### Computed values of formation energy and band gap for crystals that contain cadmium

The formation energy and band gap of 16 crystals that contain cadmium were obtained from PBE calculations run in VASP, and the results are tabulated here. The column of mean atomic mass was derived from the formulas alone.

| crystal | structure | mean atomic mass (u) | formation energy (eV/atom) | band gap (eV) |
|---|---|---|---|---|
| CdPbTe2 | I4/mcm | 144 | −0.29 | 0.21 |
| Cd3Hg3Te5S | Pmmm | 134 | −0.15 | 0.00 |
| HgCdSe2 | R3m | 118 | −0.41 | 0.00 |
| Cd3Te2Se | P6_3mc | 112 | −0.50 | 0.26 |
| CdAg2 | Immm | 109 | −0.05 | 0.00 |
| MnCdTe2 | R-3m | 106 | −0.18 | 0.00 |
| Zn2CdTe2Se | P3m1 | 96 | −0.49 | 0.15 |
| Zn2Cd3HgS6 | Cm | 72 | −0.58 | 0.88 |
| HfCd2PbO6 | I4/m | 71 | −1.60 | 0.63 |
| Zn2CdSb2P4 | P-42m | 68 | 0.17 | 0.00 |
| MgCd2SeS2 | Imm2 | 65 | −0.86 | 1.36 |
| Mn3Cd2Ni3C2 | P4mm | 59 | 0.03 | 0.00 |
| Zn2CdSnO4 | Amm2 | 53 | −1.15 | 0.32 |
| KNbCdWO6 | F-43m | 52 | −2.03 | 0.00 |
| Al2CdS4 | spinel | 42 | −0.95 | 2.45 |
| Mg4CdS5 | R3m | 37 | −1.26 | 2.25 |

The formation energy ranged from −2.03 eV/atom for KNbCdWO6 to 0.17 eV/atom for Zn2CdSb2P4. In most cases, a larger band gap went with a lower formation energy. Cd3Te2Se and KNbCdWO6 went against this. With a band gap of 0.26 eV, Cd3Te2Se exceeded KNbCdWO6, at 0.00 eV, yet the formation energy of Cd3Te2Se was −0.50 eV/atom and thus higher than the −2.03 eV/atom of KNbCdWO6. The values for Al2CdS4 and HfCd2PbO6 did not follow the tendency either. The band gap was 2.45 eV for Al2CdS4 and 0.63 eV for HfCd2PbO6, so it was larger for Al2CdS4, and yet the formation energy of Al2CdS4, at −0.95 eV/atom, was higher than the −1.60 eV/atom of HfCd2PbO6. Averaged over the 3 crystals that contain oxygen, the formation energy was −1.59 eV/atom. For the rest it was −0.42 eV/atom. These calculations did not establish that all of the crystals can be made. Some of them have been described only on paper.